Electron affinity, band gap and ionisation energy of sheets that contain selenium

What follows are calculated electron affinity, band gap and ionisation energy for 9 sheets that contain selenium. I did the calculations in PySCF 2.15.1 at the PBE+D3(BJ) level.

| crystal | form | electron affinity (eV) | band gap (eV) | ionisation energy (eV) |
|---|---|---|---|---|
| SnSeS | single layer | 5.253 | 0.9 | 6.2 |
| InSe | 3 layers | 4.653 | 0.8 | 5.5 |
| GaInSe2 | 2 layers | 4.340 | 1.1 | 5.5 |
| GaSe | 2 layers | 3.905 | 1.5 | 5.4 |
| InBiTeSe2 | single layer | 4.803 | 0.5 | 5.3 |
| Sb2Se3 | 2 layers | 4.976 | 0.3 | 5.3 |
| Sb2TeSe2 | 3 layers | 4.914 | 0.3 | 5.2 |
| BiSb3Te4Se2 | single layer | 4.295 | 0.7 | 5.0 |
| Bi2Sb2Te5Se | 2 layers | 4.505 | 0.4 | 4.9 |

The spread in ionisation energy is set by SnSeS, at 6.2 eV, and Bi2Sb2Te5Se, at 4.9 eV. There is a loose tendency for crystals with a higher ionisation energy to have a larger band gap too. I'd point out Sb2Se3 and BiSb3Te4Se2 as a counterexample. Sb2Se3 has an ionisation energy of 5.3 eV and BiSb3Te4Se2 one of 5.0 eV, while their band gaps are 0.3 eV and 0.7 eV, so the band gap of Sb2Se3 is smaller. A further case is SnSeS compared with GaSe. With 6.2 eV against 5.4 eV, SnSeS has a higher ionisation energy, though its band gap is smaller, at 0.9 eV for SnSeS and 1.5 eV for GaSe.